### Table of substitution energy, distance to the site's neighbours and change in volume per atom for point defects in crystals that contain nitrogen

The table lists the substitution energy, distance to the site's neighbours and change in volume per atom of 11 point defects in crystals that contain nitrogen, calculated with PET-OMat-S in UPET 0.3.1.

| crystal | crystal structure | defect | substitution energy (eV) | mean distance to neighbours (Å) | change in volume (%) |
|---|---|---|---|---|---|
| HfTi2CN2 | P3m1 | Na-doped, cell of 24 atoms | 4.07 | 2.319 | −0.383 |
| Si2Ge3SnN8 | Pm | V-doped, cell of 28 atoms | −0.92 | 1.868 | 0.742 |
| Al2PN | R3m | C-doped, cell of 28 atoms | 0.68 | 1.952 | −4.479 |
| Al3PN2 | P3m1 | Fe-doped, cell of 36 atoms | 2.57 | 2.090 | 0.061 |
| AlGaPN | P3m1 | Sn-doped, cell of 36 atoms | 1.64 | 2.170 | 1.678 |
| Ga2InN3 | P3m1 | Cd-doped, cell of 36 atoms | 1.83 | 2.193 | 0.238 |
| ZrWN2 | P-6m2 | C-doped, cell of 32 atoms | 0.89 | 2.162 | 0.318 |
| Ge2SiN4 | Cc | In-doped, cell of 28 atoms | 2.15 | 2.076 | 3.520 |
| PtN2 | Pa-3 | Te-doped, cell of 24 atoms | 3.17 | 2.243 | 4.221 |
| MoN | P6_3mc | Bi-doped, cell of 32 atoms | 6.24 | 2.396 | 3.837 |
| In6PN5 | P3m1 | Zn-doped, cell of 48 atoms | 0.58 | 2.123 | −0.968 |

The distance to the site's neighbours and the substitution energy tend to rise together: a larger distance to the site's neighbours usually comes with a higher substitution energy. Sn-doped AlGaPN and Fe-doped Al3PN2 run against this tendency. The distance to the site's neighbours is 2.170 Å for Sn-doped AlGaPN and 2.090 Å for Fe-doped Al3PN2, but the substitution energy of Sn-doped AlGaPN, 1.64 eV, is lower than that of Fe-doped Al3PN2, 2.57 eV. The same holds for C-doped ZrWN2 relative to In-doped Ge2SiN4: the distance to the site's neighbours is larger for C-doped ZrWN2 (2.162 Å vs. 2.076 Å), whereas the substitution energy is lower (0.89 eV vs. 2.15 eV). In this set, V-doped Si2Ge3SnN8 has the smallest distance to the site's neighbours, 1.868 Å, and Bi-doped MoN the largest, 2.396 Å. The defects carry no charge, and the pure elements serve as the reservoir for exchanged atoms in the energies.